### Crystals that contain aluminium: bulk modulus and Poisson's ratio

Calculations with PET-OMat-S in UPET provided the bulk modulus and Poisson's ratio for the 17 crystals that contain aluminium in the following table.

| crystal | structure | bulk modulus (GPa) | Poisson's ratio |
|---|---|---|---|
| Sc4AlN5 | I4/m | 200.5 | 0.2062 |
| Al3Ga4N7 | R3m | 177.4 | 0.2353 |
| Al3NiPtRh | P4mm | 175.2 | 0.3547 |
| Ti2Al2CoNiRh2 | Cmmm | 169.8 | 0.3424 |
| AlCoPt | P3m1 | 163.3 | 0.3126 |
| AlPd7 | Fm-3m | 161.8 | 0.3813 |
| AlGaAu2O4 | R-3m | 155.1 | 0.3190 |
| Al4CuIr | P4/mmm | 115.1 | 0.3187 |
| TiAl4Ni | Amm2 | 111.4 | 0.2447 |
| YAlPt | P-62m | 106.3 | 0.3537 |
| Al3As2P | Cmc2_1 | 71.4 | 0.2529 |
| Al5Sb3As2 | I-4m2 | 55.0 | 0.2582 |
| AlGa2Cd3As3Se3 | Cm | 50.8 | 0.2876 |
| Al2In3Sb2As3 | R3m | 46.9 | 0.2753 |
| AlGaIn2Sb4 | R3m | 41.6 | 0.2807 |
| BaAlAg2 | R-3m | 40.3 | 0.3228 |
| Y4AlGaSb6 | Pm | 25.3 | 0.3122 |

Of all entries, Sc4AlN5 has the highest bulk modulus (200.5 GPa) and Y4AlGaSb6 the lowest (25.3 GPa). In this set of crystals, the bulk modulus does not follow the Poisson's ratio in any clear way. Not all of these crystals need to be makeable, and calculations of this kind do not settle the question. Some exist only on paper.